For 13 crystals that contain zinc, minimum optical phonon frequency and density were calculated with PBE using SIESTA 5.4.2. The results are listed below.

```
crystal    structure  min. optical phonon at Γ (cm⁻¹)  density (g/cm³)
ZnAgPt2       P4/mmm                             88.5             15.0
ZnPt          P4/mmm                            155.8             14.8
Nb3Zn           Pmm2                           -114.3              8.2
ZnSnO2          P3m1                             53.2              5.7
NaZn2TlF6       Pmm2                             55.8              5.5
SrZnO2        P4/mmm                           -253.3              5.3
CdZnS2        P4/mmm                            -88.6              5.3
CaZn2N2        P-3m1                            145.7              5.2
ScZnInO4         R3m                             80.9              5.2
MgZnSe2         R-3m                             71.3              5.0
ZnCd2Se2S      I-4m2                             47.8              5.0
CdZnS2        Pmc2_1                             44.5              4.4
Li3Zn          Fm-3m                            172.0              2.2
```

Minimum optical phonon frequency is highest for Li3Zn (172.0 cm⁻¹) and lowest for SrZnO2 (-253.3 cm⁻¹). Density does not follow minimum optical phonon frequency in any clear way across this table. With PBE, calculated volumes are usually a little too large, which makes the densities slightly too low. The table lists imaginary phonon frequencies as negative values. Any such value indicates that the structure, as given, is not stable.